The table lists 6 crystals that contain nickel with their electron mean free path at 300 K, basal-plane Drude plasma energy and electron–phonon coupling constant. All values were calculated with r2SCAN in the unnamed code.

| crystal | electron mean free path at 300 K (nm) | basal-plane Drude plasma energy (eV) | electron–phonon coupling λ |
|---|---|---|---|
| ZrNi2Si2 (I4/mmm) | 8 | 4.675 | 0.299 |
| TaNi2Si2 (I4/mmm) | 6 | 3.771 | 0.349 |
| TaNi (P4/nmm) | 8 | 5.234 | 0.337 |
| Al3Ni2Rh (P4/mmm) | 18 | 5.799 | 0.263 |
| NbNi2Si2 (I4/mmm) | 6 | 3.304 | 0.297 |
| HfNi2Si2 (I4/mmm) | 9 | 4.776 | 0.302 |

The basal-plane Drude plasma energy is highest for Al3Ni2Rh (5.799 eV) and lowest for NbNi2Si2 (3.304 eV). The electron mean free path at 300 K and the basal-plane Drude plasma energy tend to rise together. A longer electron mean free path at 300 K usually comes with a higher basal-plane Drude plasma energy. Compare HfNi2Si2 and TaNi: electron mean free path at 300 K 9 nm and 8 nm, basal-plane Drude plasma energy 4.776 eV and 5.234 eV. Here the crystal with the longer electron mean free path at 300 K has the lower basal-plane Drude plasma energy, against the trend.